### A table of elastic constant C11, density, minimum optical phonon frequency and elastic constant C44 for crystals of space group Im-3m

The 19 crystals of space group Im-3m in the following table are characterised by their elastic constant C11, density, minimum optical phonon frequency and elastic constant C44, each value being the result of a calculation with PET-OMat-S in UPET.

```
crystal    C11 (GPa)  density (g/cm³)  min. optical phonon at Γ (cm⁻¹)  C44 (GPa)
Al4Ni3Rh       186.6              6.4                              109        114
NbAu7          135.4             16.9                              −36         32
Mn3Ni5         144.9              8.0                              −60        120
Al7Pd3         183.2              5.0                               60         34
Ga4NiIr3       204.8             13.6                               75         70
NiRu7           58.3             11.5                             −252        137
Mn3Co5         231.4              8.2                              158        108
TiAl3Ni4       200.8              6.1                              114         92
PtRu7            5.7             12.9                             −237        150
Co3NiPt4       102.5             15.6                             −108        127
Y3Mg4Sc         53.0              3.2                               51         42
CoRu7           38.3             11.4                             −251        138
V3Mo5          378.8              8.9                              179         53
Zr4Ni7Ge6      225.0              8.0                               50         66
Ag4Pt           64.3              9.1                              −34         46
AgSe3          114.8              6.7                               73         10
Hf4Ni7Ge6      230.1             10.5                               35         56
Zr4Pt7Ge6      181.0             12.3                              −87         26
Ti4Ni7Ge6      231.4              7.5                               29         58
```

Comparing the minimum optical phonon frequency with the elastic constant C11, one finds that the two mostly rise together, a higher minimum optical phonon frequency going with a higher elastic constant C11 in most of the table. Compare Y3Mg4Sc and Zr4Pt7Ge6. Although the minimum optical phonon frequency of Y3Mg4Sc is higher (51 cm⁻¹ against −87 cm⁻¹), its elastic constant C11 (53.0 GPa) is lower than the 181.0 GPa of Zr4Pt7Ge6. The tendency is broken as well by Al4Ni3Rh and Ti4Ni7Ge6. Of the two, Al4Ni3Rh has the higher minimum optical phonon frequency (109 cm⁻¹ against 29 cm⁻¹), whereas its elastic constant C11 is lower: 186.6 GPa for Al4Ni3Rh and 231.4 GPa for Ti4Ni7Ge6.

The phonon frequencies are listed in the table below, with imaginary frequencies written as negative numbers by convention, so any negative entry marks a structure that is unstable in this form.